**Crystals that contain ruthenium: density of states near the Fermi level and degree of spin polarisation near the Fermi level**

The density of states near the Fermi level and degree of spin polarisation near the Fermi level below were calculated for 12 crystals that contain ruthenium with RPBE, using VASP. The structures used here were relaxed with PBE in advance.

```
crystal	structure	DOS within 0.2 eV of the Fermi level (states/eV per atom)	degree of spin polarisation (%)
SrRuO3	I4/mcm	0.41	42.9
BaSrRu2O6	I-42m	0.41	31.8
GaRu3	P6_3/mmc	1.35	16.3
TiRuO4	Cmmm	0.54	40.8
Ag2Ir3Ru5	Cmmm	1.26	0.5
Ba2TaRuO6	Fm-3m	0.36	90.3
Ru6SiGe	P4/mmm	1.66	7.8
NaLaRu2O6	I-42m	0.52	36.8
MnRu3	Cmmm	1.56	10.2
Ag2Pt3Ru5	Cmmm	1.45	0.8
SrCaRu2O6	I-42m	0.44	51.4
SrRu2PbO6	I-42m	0.48	35.2
```

Density of states near the Fermi level ranges from 0.36 states/eV per atom for Ba2TaRuO6 to 1.66 states/eV per atom for Ru6SiGe. The degree of spin polarisation near the Fermi level is mostly lower where the density of states near the Fermi level is higher.

Against this tendency, the density of states near the Fermi level of TiRuO4 exceeds that of BaSrRu2O6 (0.54 states/eV per atom against 0.41 states/eV per atom), while its degree of spin polarisation near the Fermi level is higher: 40.8 % against 31.8 %. Another exception: MnRu3 has a higher density of states near the Fermi level than Ag2Ir3Ru5 (1.56 states/eV per atom against 1.26 states/eV per atom) and still a higher degree of spin polarisation near the Fermi level (10.2 % against 0.5 %). The 7 crystals that contain oxygen have a mean density of states near the Fermi level of 0.45 states/eV per atom. The others average 1.46 states/eV per atom.